# Table of mean nearest-neighbour distance, density and band gap for crystals of three elements

This table holds mean nearest-neighbour distance, density and band gap for 15 crystals of three elements. The values come from LDA calculations run in Quantum ESPRESSO. Unlike the other columns, the mean atomic mass comes from the formula and was not calculated.

| crystal | structure | mean atomic mass (u) | mean nearest-neighbour distance (Å) | density (g/cm³) | band gap (eV) |
|---|---|---|---|---|---|
| AlB3P4 | P-43m | 22.91 | 2.04 | 2.8 | 0.804 |
| NaScO2 | R-3m | 24.99 | 2.17 | 3.7 | 4.006 |
| Na2SeO4 | Fddd | 26.99 | 1.83 | 3.4 | 3.534 |
| CaZrO3 | P3m1 | 35.86 | 2.12 | 5.0 | 3.584 |
| NaAlGe | half-Heusler | 40.87 | 2.70 | 3.4 | 0.288 |
| Mg3CdSe4 | P-43m | 62.65 | 2.55 | 4.0 | 1.916 |
| Ga2HgS4 | I-4 | 66.90 | 2.30 | 5.2 | 1.562 |
| Nb3V3As2 | R32 | 72.67 | 2.49 | 8.4 | 0.000 |
| GaInAs2 | P4/mmm | 83.60 | 2.72 | 6.9 | 0.000 |
| Ga4Sb3As | P-43m | 89.89 | 2.53 | 5.7 | 0.000 |
| In4BiP3 | P-43m | 95.15 | 2.59 | 5.8 | 0.000 |
| Sb4Te3S3 | C2/m | 96.60 | 2.78 | 6.0 | 0.000 |
| PtSeS | P3m1 | 102.04 | 2.43 | 9.5 | 0.000 |
| ZrPdSn | half-Heusler | 105.45 | 2.71 | 8.6 | 0.537 |
| Pb3TeS2 | I4/mmm | 135.55 | 2.92 | 8.2 | 0.000 |

For the mean nearest-neighbour distance, the two ends of the table are Na2SeO4 at 1.83 Å and Pb3TeS2 at 2.92 Å. The mean atomic mass and the mean nearest-neighbour distance tend to rise together: a higher mean atomic mass usually comes with a larger mean nearest-neighbour distance. PtSeS and NaAlGe go against this. The mean atomic mass is 102.04 u for PtSeS and 40.87 u for NaAlGe, while the mean nearest-neighbour distance is 2.43 Å for PtSeS and 2.70 Å for NaAlGe, so PtSeS has the smaller mean nearest-neighbour distance despite its higher mean atomic mass.